## Point defects in crystals that contain magnesium: defect formation energy and gap between filled and empty levels

Below are 11 point defects in crystals that contain magnesium. The defect formation energy and gap between filled and empty levels in the table come from PBEsol calculations run in Quantum ESPRESSO 7.5.

| crystal | crystal structure | defect | defect formation energy (eV) | gap between filled and empty levels (eV) |
|---|---|---|---|---|
| MgCO3 | R-3c | O vacancy, cell of 29 atoms | 5.236 | 3.339 |
| Mg3CdO4 | Pm | Cd vacancy, cell of 31 atoms | 5.081 | 0.000 |
| Mg3FeF8 | Cmmm | F vacancy (site 2 of 3), cell of 23 atoms | 6.630 | 0.000 |
| MgZnSn2O6 | R3 | Zn interstitial, cell of 41 atoms | 3.049 | 0.675 |
| MgZnCdO3 | Cm | O vacancy (next to 2 Cd, 1 Mg and 1 Zn), cell of 35 atoms | 2.946 | 1.420 |
| Mg3SeS2 | I-4m2 | Se vacancy, cell of 29 atoms | 3.773 | 1.926 |
| MgZnCd2O4 | Pm | Mg-on-Zn antisite, cell of 32 atoms | -2.433 | 0.616 |
| MgZn3CdSe5 | Imm2 | Cd-on-Zn antisite (site 2 of 3), cell of 30 atoms | 0.228 | 1.154 |
| Mg2AsBr | R3m | Mg vacancy (3-fold site), cell of 27 atoms | 3.104 | 0.000 |
| MgO | rock salt | H interstitial, cell of 33 atoms | 3.678 | 0.926 |
| Mg5ZnO6 | Cmmm | Zn-on-Mg antisite (site 2 of 3), cell of 24 atoms | 2.826 | 2.591 |

The F vacancy in Mg3FeF8 has the highest defect formation energy in the table at 6.630 eV, and the Mg-on-Zn antisite in MgZnCd2O4 the lowest defect formation energy at -2.433 eV. The gap between filled and empty levels does not follow the defect formation energy in any clear way across these crystals. The mean defect formation energy is 1.323 eV among the 5 crystals that contain zinc and 4.584 eV among the others. The defect energies are for neutral defects, with atoms exchanged against the pure elements.